Mean nearest-neighbour distance, formation energy and density of crystals that contain lithium

This table lists the mean nearest-neighbour distance, formation energy and density of 18 crystals that contain lithium. The values were calculated with SevenNet-0 in SevenNet 0.13.0. The calculations did not produce the mean atomic mass. It was worked out from the formula. The calculations say nothing about whether a crystal can be made. Some of the crystals in this list are only on paper.

\begin{tabular}{lrrrr}
\hline
crystal & mean nearest-neighbour distance (Å) & formation energy (eV/atom) & mean atomic mass (u) & density (g/cm³) \\
\hline
LiPb2BiO6 (P4/mmm) & 2.2927 & -0.832 & 73 & 7.9 \\
LiTaO3 (P4/mbm) & 2.0673 & -2.661 & 47 & 6.7 \\
Li2TaSe2 (P-4m2) & 2.5745 & -0.502 & 71 & 5.7 \\
Li2AgSn2 (I4\_1/amd) & 2.7756 & -0.343 & 72 & 5.5 \\
LiAlSn2O6 (Pmm2) & 1.9646 & -1.793 & 37 & 4.9 \\
LiZn5O3F5 (R3m) & 2.0127 & -1.965 & 34 & 4.7 \\
LiSc2Rh (Heusler) & 2.8477 & -0.563 & 50 & 4.7 \\
LiAgF2 (Pmn2\_1) & 2.0122 & -1.921 & 38 & 4.6 \\
LiCuSi (P-62m) & 2.4557 & -0.139 & 33 & 3.9 \\
Na2LiSbO4 (P-6m2) & 2.0881 & -1.360 & 30 & 3.7 \\
LiCuCl2 (R-3m) & 2.5539 & -1.075 & 35 & 3.5 \\
Ba3LiN (P6\_3/mmc) & 3.0279 & -0.315 & 87 & 3.5 \\
Li3CuF6 (P2\_1/c) & 1.9381 & -2.293 & 20 & 3.3 \\
CsLiSO (P3m1) & 2.2039 & -0.907 & 47 & 2.9 \\
K5LiF6 (P-3m1) & 2.5886 & -2.673 & 26 & 2.5 \\
Li2CO3 (C2/m) & 1.5629 & -1.851 & 12 & 2.2 \\
LiHF2 (R-3m) & 1.3757 & -2.303 & 11 & 2.1 \\
Na3LiH8Cl4O4 (C2/m) & 1.4897 & -1.398 & 14 & 1.8 \\
\hline
\end{tabular}

The table spans values of the mean nearest-neighbour distance from 1.3757 Å to 3.0279 Å. The top value is found for Ba3LiN. The bottom value is found for LiHF2. Most crystals with a larger mean nearest-neighbour distance also show a higher mean atomic mass. This does not have to hold for every pair.

One exception can be seen when K5LiF6 is compared with LiTaO3. K5LiF6 has the larger mean nearest-neighbour distance, 2.5886 Å against 2.0673 Å. But its mean atomic mass is lower, 26 u against 47 u. The mean nearest-neighbour distance of Li2TaSe2 (2.5745 Å) is almost equal to that of K5LiF6 (2.5886 Å). Yet the mean atomic mass differs clearly, with 71 u for Li2TaSe2 and 26 u for K5LiF6.